Below are 13 crystals of space group F-43m. Their elastic constant C12 and mean nearest-neighbour distance were calculated with PET-OMat-S. The program was UPET 0.3.1. The mean atomic mass is not a result of the calculations. It follows from the formula.

| crystal | C12 (GPa) | mean atomic mass (u) | mean nearest-neighbour distance (Å) |
|---|---|---|---|
| AuHg2Bi | 53 | 201.78 | 3.171 |
| MnZnCo4S8 | 72 | 43.75 | 2.279 |
| AlFeNiAg | 129 | 62.35 | 2.615 |
| MnNiRhSi | 212 | 61.16 | 2.535 |
| Mg2CdSn | 46 | 69.93 | 3.139 |
| K2InTl | 11 | 99.35 | 3.565 |
| ErNi4Re | 127 | 98.04 | 2.556 |
| LiNdMgHg | 36 | 94.02 | 3.159 |
| Mg2CuGe | 69 | 46.20 | 2.826 |
| Ni2AuSn | 153 | 108.27 | 2.700 |
| MgCr4CoO8 | 127 | 29.94 | 2.009 |
| HfCoNiRu | 182 | 99.30 | 2.640 |
| Na2ZnGe | 21 | 46.00 | 2.954 |

The elastic constant C12 ranges from 11 GPa for K2InTl to 212 GPa for MnNiRhSi. Crystals with a higher elastic constant C12 mostly have a smaller mean nearest-neighbour distance. Compare Ni2AuSn with MnZnCo4S8. Ni2AuSn has an elastic constant C12 of 153 GPa, MnZnCo4S8 one of 72 GPa. Still, Ni2AuSn has a larger mean nearest-neighbour distance, with 2.700 Å against 2.279 Å. Group the crystals by whether they contain nickel. There are 5 that do, with a mean elastic constant C12 of 161 GPa. The others have a mean elastic constant C12 of 54 GPa.